**Films that contain oxygen: minimum direct gap, mean nearest-neighbour distance, surface energy and electron affinity**

I ran PBEsol calculations in the unnamed plane-wave code on 9 films that contain oxygen, and the table below collects their minimum direct gap, mean nearest-neighbour distance, surface energy and electron affinity.

```
crystal         crystal structure    film  minimum direct gap (eV)  mean nearest-neighbour distance (Å)  surface energy (J/m²)  electron affinity (eV)
LaNbO4(101)                I4_1/a  14.6 Å                      4.1                                1.951                   0.96                   1.280
Lu2Si2O7(110)                C2/m   5.3 Å                      3.6                                1.726                   1.18                   2.859
TaAlO4(010)                  Pbcn  11.3 Å                      3.4                                1.837                   1.33                   3.710
TiO2(100)                    Pbcn   4.5 Å                      3.1                                1.783                   1.21                   4.771
Ba2LaTaO6(010)               C2/m  12.1 Å                      2.6                                2.145                   1.06                   2.423
Ti3Pb2O8(110)                C2/m  10.6 Å                      2.5                                1.938                   0.56                   3.153
AlCuO2(10-10)            P6_3/mmc   4.9 Å                      2.3                                1.834                   1.00                   3.396
Sr2GaSbO6(100)               I4/m   8.3 Å                      1.2                                2.019                   1.23                   4.821
WTeO6(10-10)                  R-3   7.3 Å                      1.0                                1.812                   0.95                   6.848
```

On the whole, a larger electron affinity mostly comes with a smaller minimum direct gap here. I note an exception in TaAlO4(010) and Ba2LaTaO6(010). The electron affinity is 3.710 eV for TaAlO4(010) and 2.423 eV for Ba2LaTaO6(010), and the minimum direct gap is 3.4 eV and 2.6 eV, so the minimum direct gap of TaAlO4(010) is larger. Of all entries, WTeO6(10-10) shows the largest electron affinity, 6.848 eV. At the other end is LaNbO4(101), with 1.280 eV. For TiO2(100) and Sr2GaSbO6(100), a near match in electron affinity (4.771 eV, 4.821 eV) comes with a clear gap in minimum direct gap (3.1 eV, 1.2 eV).